This entry records calculated volume per atom, Young's modulus, formation energy and longitudinal speed of sound for 12 crystals that contain phosphorus. All values were obtained with PET-OMAD-S as implemented in UPET 0.3.1.

| crystal | volume per atom (Å³) | Young's modulus (GPa) | formation energy (eV/atom) | longitudinal speed of sound (km/s) |
|---|---|---|---|---|
| Cs4HgP2 (R-3m) | 42.89 | 16.38 | −0.389 | 2.293 |
| CdHgAs2P2 (C2) | 23.35 | 51.61 | 0.010 | 3.351 |
| In6SbAs2P3 (P-4m2) | 27.73 | 65.46 | −0.161 | 4.110 |
| ZnInPTe (R3m) | 26.65 | 67.37 | −0.300 | 4.134 |
| Mg2GeSnP4 (I-4) | 23.36 | 70.13 | −0.287 | 5.506 |
| AlIn2AsP2 (I-4m2) | 24.46 | 79.60 | −0.299 | 4.906 |
| Ga3In4As2P5 (R3m) | 23.90 | 86.02 | −0.246 | 4.771 |
| Ga4SbAs2P (Pmm2) | 23.29 | 89.79 | −0.268 | 4.600 |
| Ga3In2P5 (R3m) | 22.21 | 93.72 | −0.291 | 5.181 |
| LiYAuP2 (Pmmm) | 16.64 | 99.24 | −0.855 | 4.502 |
| Mo2AsP (P-6m2) | 14.87 | 266.78 | −0.529 | 6.393 |
| B5P3N2 (R3m) | 9.29 | 364.03 | −0.338 | 11.374 |

There is a general tendency for the Young's modulus to be lower in crystals whose volume per atom is larger. Comparing AlIn2AsP2 with CdHgAs2P2 gives a counterexample. The volume per atom is larger for AlIn2AsP2 (24.46 Å³ against 23.35 Å³), while the Young's modulus is higher (79.60 GPa against 51.61 GPa).